This table covers 10 crystals that contain cobalt. Their longitudinal speed of sound, mean nearest-neighbour distance and Debye temperature were obtained from calculations with HSE06 in the unnamed code. The mean atomic mass is determined by the formula and is independent of the calculations.

```
crystal            mean atomic mass (u)  longitudinal speed of sound (km/s)  mean nearest-neighbour distance (Å)  elastic Debye temperature (K)
Ti6Co2NiW3 (Cmmm)                  84.6                                5.22                               2.6215                         324.64
Nb6CoRh (Pm-3)                     89.9                                6.20                               2.6066                         429.49
FeCoRuGe (F-43m)                   72.1                                5.87                               2.5407                         433.30
CoPtBr6 (R-3)                      91.7                                3.08                               2.5045                         195.95
GaFeCo2 (Heusler)                  60.9                                4.69                               2.4963                         400.41
Al4CoNi2Rh (Pmmm)                  48.4                                6.82                               2.4813                         541.10
FeCo2Ge (Heusler)                  61.6                                6.21                               2.4763                         507.23
LiCoIrSi (F-43m)                   71.5                                6.11                               2.4227                         526.63
Al8CoNi3 (Pm-3m)                   37.6                                6.68                               2.4188                         464.23
LiCo2Si (Heusler)                  38.2                                7.75                               2.3305                         728.17
```

Among the crystals listed, LiCo2Si has the highest Debye temperature, at 728.17 K, and CoPtBr6 the lowest Debye temperature, at 195.95 K. In most pairs of crystals, the one whose Debye temperature is higher also has the higher longitudinal speed of sound. LiCoIrSi has a higher Debye temperature than Al8CoNi3 (526.63 K against 464.23 K), yet its longitudinal speed of sound is lower, at 6.11 km/s against 6.68 km/s.